Using UPET 0.3.1 with PET-OMAD-S, I calculated the formation energy, Young's modulus and bulk modulus of 8 crystals that contain hydrogen, and these are the values.

```
crystal,formation energy (eV/atom),Young's modulus (GPa),bulk modulus (GPa)
LuH2 (fluorite),-0.60,226.8,108.99
ScH2Cl (P6/mmm),-1.04,79.4,73.88
YH2Cl (P6/mmm),-1.14,68.8,61.31
K6ZnCdH10 (I-42m),-0.22,29.1,16.35
Cs3KH4 (Pm-3m),-0.18,19.5,12.81
CsK3H4 (Pm-3m),-0.19,18.3,7.94
CsRb3H4 (Pm-3m),-0.18,18.3,8.44
KLi3H8N4 (I-4),-0.53,17.2,17.85
```

For the 3 crystals that contain caesium, the formation energy averages −0.18 eV/atom, while the others average −0.71 eV/atom. The bulk modulus and the formation energy tend to run against each other: a higher bulk modulus mostly comes with a lower formation energy. An exception to this tendency: LuH2 has a bulk modulus of 108.99 GPa, above the 61.31 GPa of YH2Cl, but its formation energy (−0.60 eV/atom) is higher than that of YH2Cl (−1.14 eV/atom).